Densities of states near the Fermi level of crystals that contain germanium

Take 9 crystals that contain germanium. Their densities of states near the Fermi level were worked out with AM05 in VASP, and that is what the table shows. The geometries used here come from an earlier relaxation with PBE. The mean atomic mass is just the formula worked out, not something the calculations produce.

\begin{tabular}{lrrr}
\hline
crystal & structure & DOS within 0.2 eV of the Fermi level (states/eV per atom) & mean atomic mass (u) \\
\hline
PtIrSiGe & Pm & 0.15 & 122.00 \\
WSiGe & I4mm & 0.17 & 94.85 \\
TiTaSiGe & Pmmm & 0.48 & 82.38 \\
NiPtSiGe & Pm & 0.36 & 88.62 \\
ZnGeSb2 & R3m & 0.24 & 95.38 \\
ScFeGe & P-62m & 1.07 & 57.81 \\
Mg2CuGeO4 & R3m & 0.43 & 31.10 \\
TiTaGe4 & F222 & 0.34 & 86.56 \\
ZrTiGe2 & Amm2 & 0.47 & 71.09 \\
\hline
\end{tabular}

- ScFeGe comes out with the highest density of states near the Fermi level in the table, 1.07 states/eV per atom, while PtIrSiGe has the lowest, 0.15 states/eV per atom.
- Looking across the table, a higher density of states near the Fermi level tends to come with a lower mean atomic mass.
- The tendency does not hold for every pair. TiTaSiGe has the higher density of states near the Fermi level (0.48 states/eV per atom against 0.43 states/eV per atom for Mg2CuGeO4), yet its mean atomic mass of 82.38 u is higher than that of Mg2CuGeO4, at 31.10 u.